Crystals that contain copper: maximum atomic spin moment and degree of spin polarisation near the Fermi level

For 6 crystals that contain copper, the maximum atomic spin moment and degree of spin polarisation near the Fermi level were calculated with WC using FLEUR, and the results are collected below. The structures used here come from an earlier relaxation with PBEsol. The mean atomic mass needs no calculation, since the formula alone fixes it.

| crystal | structure | max. spin moment of an atom (μB) | degree of spin polarisation (%) | mean atomic mass (u) |
|---|---|---|---|---|
| TbCuAs2 | P4/nmm | 5.9 | 88.15 | 93.1 |
| NbCo3Cu3Os | P-4m2 | 0.9 | 15.03 | 81.3 |
| CoCu3 | R-3m | 1.5 | 48.96 | 62.4 |
| Co2NiCu2 | P3m1 | 1.7 | 59.33 | 60.7 |
| Co5Cu3 | R-3m | 1.6 | 71.72 | 60.7 |
| TiCu | CsCl type | 0.6 | 1.34 | 55.7 |

Looking at the degree of spin polarisation near the Fermi level, TiCu is at the low end of the table with 1.34 % and TbCuAs2 at the high end with 88.15 %. A higher degree of spin polarisation near the Fermi level tends to come with a larger maximum atomic spin moment in this table. It does not hold for Co5Cu3 and Co2NiCu2. Here the crystal with the higher degree of spin polarisation near the Fermi level, Co5Cu3 (71.72 % against 59.33 %), is also the one whose maximum atomic spin moment is smaller (1.6 μB against 1.7 μB).